The table below lists the electron affinity, band gap and ionisation energy of 7 films that contain potassium, calculated with HSE06@PBE in GPAW. The geometries entering these calculations come from a prior relaxation with PBE.

```
crystal,crystal structure,film,electron affinity (eV),band gap (eV),ionisation energy (eV)
K3GaP2(110),C2/c,7.3 Å,2.2,1.812,3.99
KNaSe(100),Pnma,8.1 Å,1.6,2.473,4.12
KBr(001),rock salt,16.8 Å,1.3,5.245,6.58
K2NaCl3(11-20),P-3m1,6.5 Å,1.4,5.366,6.80
KAlMo2O8(10-10),P-3m1,4.9 Å,5.5,1.986,7.44
K2PdCl6(111),Fm-3m,17.2 Å,5.4,2.465,7.87
CsKSnCl6(110),F-43m,3.7 Å,3.8,4.311,8.12
```

In most cases, a crystal with a larger band gap has a smaller electron affinity, though this should be read as a tendency rather than a strict rule. The tendency does not hold for K2PdCl6(111) and K3GaP2(110). With a larger band gap (2.465 eV against 1.812 eV), K2PdCl6(111) still has a larger electron affinity (5.4 eV against 2.2 eV). The band gap ranges from 1.812 eV for K3GaP2(110) up to 5.366 eV for K2NaCl3(11-20).